**Films that contain gallium: work function, surface energy and mean nearest-neighbour distance**

Table of work function, surface energy and mean nearest-neighbour distance for 12 films that contain gallium. The calculations were done in the unnamed plane-wave code with PBEsol.

\begin{tabular}{lrrrrr}
\hline
crystal & crystal structure & film & work function (eV) & surface energy (J/m²) & mean nearest-neighbour distance (Å) \\
\hline
GaCuO2(10-10) & R-3m & 6.9 Å & 5.651 & 1.8 & 1.839 \\
Cr2GaC(10-10) & P6\_3/mmc & 7.4 Å & 4.032 & 2.9 & 2.085 \\
Sc4AlGaN6(010) & C2/m & 4.6 Å & 3.233 & 3.1 & 2.091 \\
Ti2GaC(10-10) & P6\_3/mmc & 5.3 Å & 4.372 & 2.7 & 2.207 \\
AlGaFe3(10-11) & R-3m & 8.3 Å & 4.383 & 2.1 & 2.384 \\
Ga2AgAsSe2(100) & I-4m2 & 10.0 Å & 4.484 & 0.5 & 2.443 \\
LiGaAu(110) & half-Heusler & 19.1 Å & 3.467 & 0.7 & 2.563 \\
GaAl3As4(11-20) & P-3m1 & 3.7 Å & 5.530 & 0.4 & 2.570 \\
Ga2Au(111) & antifluorite & 7.0 Å & 4.227 & 0.8 & 2.608 \\
EuAl2GaAs(11-20) & P3m1 & 8.5 Å & 3.642 & 0.8 & 2.617 \\
Sc4GaPt3(11-20) & R-3m & 4.6 Å & 3.609 & 1.3 & 2.651 \\
CaGa2(10-10) & P6\_3/mmc & 7.7 Å & 4.537 & 1.5 & 2.812 \\
\hline
\end{tabular}

The work function of GaCuO2(10-10) is largest in the table at 5.651 eV, while that of Sc4AlGaN6(010) is smallest at 3.233 eV. In this table, work function and surface energy don't show any clear relation.